# Computed mean nearest-neighbour distance and minimum direct gap for films with (001) faces

For 19 films with (001) faces, the mean nearest-neighbour distance and minimum direct gap were calculated with PBE in Quantum ESPRESSO 7.5. The values are collected in the following table.

| crystal | crystal structure | film | mean nearest-neighbour distance (Å) | minimum direct gap (eV) |
|---|---|---|---|---|
| SrMgS2(001) | – | 12 Å, Mg at the surface | 2.679 | 1.877 |
| Ba2HfO4(001) | I4/mmm | 13.6 Å | 2.280 | 2.921 |
| TaNO(001) | C2/m | 19.3 Å | 1.951 | 1.879 |
| Ga2O3(001) | C2/m | 11.4 Å | 1.871 | 1.052 |
| ZrSO(001) | P2_13 | 5.7 Å | 2.124 | 2.491 |
| TiWO4(001) | P2_1/c | 9.9 Å | 1.890 | 0.517 |
| GeSnO4(001) | P2_1/c | 10.3 Å | 1.884 | 1.039 |
| HfSnO4(001) | P2_1/m | 13.6 Å | 2.064 | 2.001 |
| SiO2(001) | P4_12_12 | 7.1 Å | 1.588 | 3.590 |
| LaAsO3(001) | P2_1/m | 12.1 Å | 1.948 | 2.872 |
| BaWO4(001) | I4_1/a | 9.7 Å | 1.961 | 4.533 |
| CaWO4(001) | I4_1/a | 11.5 Å | 1.905 | 3.972 |
| HfTiO4(001) | C2/m | 19.6 Å | 1.911 | 3.225 |
| Y2HfO5(001) | Cmcm | 16.3 Å | 2.105 | 3.230 |
| ZrSnO4(001) | I4_1/amd | 3.4 Å | 1.831 | 0.896 |
| MgO(001) | rock salt | 12.8 Å | 2.121 | 3.584 |
| Si2SeO3(001) | – | 7 Å, Se at the surface | 1.700 | 2.428 |
| Ba2TiO4(001) | I4/mmm | 6.7 Å | 2.219 | 1.959 |
| KClO4(001) | – | 7 Å, O at the surface | 1.702 | 5.506 |

The largest minimum direct gap in the table belongs to KClO4(001) (5.506 eV), the smallest to TiWO4(001) (0.517 eV). Within this set, the minimum direct gap does not follow the mean nearest-neighbour distance in any clear way. Of the crystals in the table, 3 contain tin. Their mean minimum direct gap is 1.312 eV, against 2.852 eV for the others.